### Change in volume per atom and distance to the site's neighbours for a set of point defects in crystals that contain boron

This table holds calculated change in volume per atom and distance to the site's neighbours for 11 point defects in crystals that contain boron. The calculations used SevenNet-0 and were run in SevenNet.

```
crystal,crystal structure,defect,change in volume (%),mean distance to neighbours (Å)
ScNbB2,Pmn2_1,"C-doped, cell of 32 atoms",-1.02,1.8097
MgTiB4,P6/mmm,6.25% C,-0.98,1.7081
BN,wurtzite,"O-doped, cell of 36 atoms",-0.55,1.6382
AlMoB,Cmcm,5.56% W,0.02,2.3626
InBPN,R3m,25% S,0.38,2.0934
FeCoB,Fmmm,12.5% C,0.57,2.1396
FeCo3B2,Fmm2,"Cu-doped, cell of 36 atoms",0.90,2.5168
AlBPN,P3m1,"Si-doped, cell of 36 atoms",2.12,1.8244
BP,wurtzite,"Sn-doped, cell of 72 atoms",2.18,2.4164
Re7B3,P6_3mc,16.7% S,2.20,2.3232
Al2FeB6,R-3m,12.5% Ge,3.05,2.4593
```

Crystals with a larger change in volume per atom mostly have a larger distance to the site's neighbours as well. An exception: Si-doped AlBPN has a larger change in volume per atom than AlMoB with 5.56% W (2.12 % against 0.02 %), yet its distance to the site's neighbours of 1.8244 Å is smaller than the 2.3626 Å of AlMoB with 5.56% W. The same happens for Re7B3 with 16.7% S and Cu-doped FeCo3B2. Of the two, Re7B3 with 16.7% S has the larger change in volume per atom (2.20 % vs. 0.90 %). Its distance to the site's neighbours is still smaller (2.3232 Å vs. 2.5168 Å). Al2FeB6 with 12.5% Ge and C-doped ScNbB2 mark the two ends of the change in volume per atom range. The value is 3.05 % for Al2FeB6 with 12.5% Ge and −1.02 % for C-doped ScNbB2.